Crystals of space group P-4m2: maximum zone-centre phonon frequency without LO shift, mean nearest-neighbour distance, band gap and minimum optical phonon frequency

Listed below are 16 crystals of space group P-4m2 with their maximum zone-centre phonon frequency without LO shift, mean nearest-neighbour distance, band gap and minimum optical phonon frequency. The values were calculated in GPAW at the r2SCAN level.

```
crystal   max. phonon at Γ, no LO shift (cm⁻¹)  mean nearest-neighbour distance (Å)  band gap (eV)  min. optical phonon at Γ (cm⁻¹)
ZnCdTe2                                 168.95                               2.6999            1.4                             46.0
HgCdSe2                                 177.37                               2.6612            0.2                             20.6
ZnCdSe2                                 196.28                               2.5107            1.3                             53.6
Ge3Pb                                   246.89                               2.5582            0.0                             49.6
GaIn5As6                                252.31                               2.6008            0.1                             39.2
CdPbS2                                  262.15                               2.6342            1.4                             39.1
Ge3Sn                                   264.59                               2.5283            0.0                             67.1
SiGe7                                   401.81                               2.4407            0.5                             74.7
Al2AsP                                  415.92                               2.4035            1.6                            130.8
Al4As3P                                 437.54                               2.4319            1.7                             90.1
Si7Sn                                   493.99                               2.3975            0.5                             83.7
Si3Ge                                   494.27                               2.3744            0.6                            132.2
Si7Ge                                   508.85                               2.3662            0.7                            109.2
GaBAs2                                  616.61                               2.2191            0.8                            119.5
Si3C                                    632.16                               2.0656            0.0                            205.0
TaSiC2                                  727.93                               1.9717            0.0                            201.4
```

The maximum zone-centre phonon frequency without LO shift and the band gap appeared unrelated across the table. Although CdPbS2 and Ge3Sn were almost equal in maximum zone-centre phonon frequency without LO shift (262.15 cm⁻¹ and 264.59 cm⁻¹), their band gap was not: 1.4 eV for CdPbS2 and 0.0 eV for Ge3Sn.